### Mean nearest-neighbour distance and density for a set of crystals that contain nitrogen

The table below lists the mean nearest-neighbour distance and density of 12 crystals that contain nitrogen, all calculated with r2SCAN in the unnamed plane-wave code.

| crystal | mean nearest-neighbour distance (Å) | density (g/cm³) |
|---|---|---|
| ZrHf2AlN (Cmc2_1) | 2.3670 | 9.601 |
| In5As2PN2 (R3m) | 2.3605 | 5.815 |
| Sc4InN5 (C2/m) | 2.2254 | 5.207 |
| HfTaNb2N4 (P3m1) | 2.2077 | 11.503 |
| HfNb2N3 (I4/mmm) | 2.1822 | 10.091 |
| MoN (NiAs type) | 2.1714 | 9.169 |
| Ga4P3N (P-43m) | 2.1604 | 4.518 |
| ScIn5N6 (P31m) | 2.1356 | 6.324 |
| Sc3AlN4 (P-43m) | 2.0008 | 3.380 |
| Al3PN2 (P3m1) | 1.9648 | 2.919 |
| GaAlN2 (P-6m2) | 1.9059 | 4.960 |
| ScBN2 (R3m) | 1.7010 | 3.478 |

HfTaNb2N4 has the highest density in the table at 11.503 g/cm³, while Al3PN2 has the lowest at 2.919 g/cm³. Crystals with a higher density tend to have a larger mean nearest-neighbour distance as well, though the trend is not strict. This does not hold for HfNb2N3 and In5As2PN2: the density of HfNb2N3 is higher (10.091 g/cm³ compared with 5.815 g/cm³), but its mean nearest-neighbour distance is smaller, 2.1822 Å against 2.3605 Å. Averaged over the 3 entries that contain hafnium, the density is 10.398 g/cm³, while the remaining crystals average 5.086 g/cm³.